### Computed effective hole mass, density and volume per atom for crystals that contain aluminium

This table brings together 12 crystals that contain aluminium and reports their effective hole mass, density and volume per atom, which we compute with PBEsol in VASP 6.6.1. We derive the mean atomic mass from the formula rather than from the calculations.

```
crystal             hole mass (mₑ)  density (g/cm³)  mean atomic mass (u)  volume per atom (Å³)
Al5Ga2In3As10 (Pm)           0.130             4.66                 68.40                 24.37
Al2Ga2SbAs3 (C2)             0.132             4.62                 67.49                 24.24
AlGaBi2O6 (P-6m2)            1.234             7.73                 61.07                 13.12
AlGaIn2P4 (Pm)               0.208             4.12                 56.28                 22.67
AlGa3Cd2S8 (C2)              0.469             3.85                 51.25                 22.11
AlInP2 (R3m)                 0.248             3.71                 50.94                 22.80
InAlN2 (P-4m2)               0.333             5.52                 42.45                 12.77
Al4GaAs2P3 (Cm)              0.348             3.27                 42.04                 21.35
AlGa5N6 (P3m1)               0.525             5.67                 38.30                 11.21
Sc2AlInN4 (C2)               0.446             5.48                 35.97                 10.90
SrAl2SnO6 (I-42m)            1.153             5.73                 35.63                 10.32
AlPN2 (R3m)                  0.435             3.46                 21.49                 10.30
```

AlPN2 has the smallest volume per atom of the set and Al5Ga2In3As10 the largest, with 10.30 Å³ and 24.37 Å³. Crystals with a larger volume per atom tend to have a higher mean atomic mass as well. One exception involves AlInP2 and AlGaBi2O6. Although AlInP2 has the larger volume per atom, with 22.80 Å³ against 13.12 Å³, its mean atomic mass of 50.94 u is lower than that of AlGaBi2O6, 61.07 u. Of the crystals in the table, 4 contain nitrogen. Their mean volume per atom is 11.29 Å³, against 20.12 Å³ for the remainder.

Calculations of this kind do not show whether all of these crystals can be made, and some of them exist only on paper.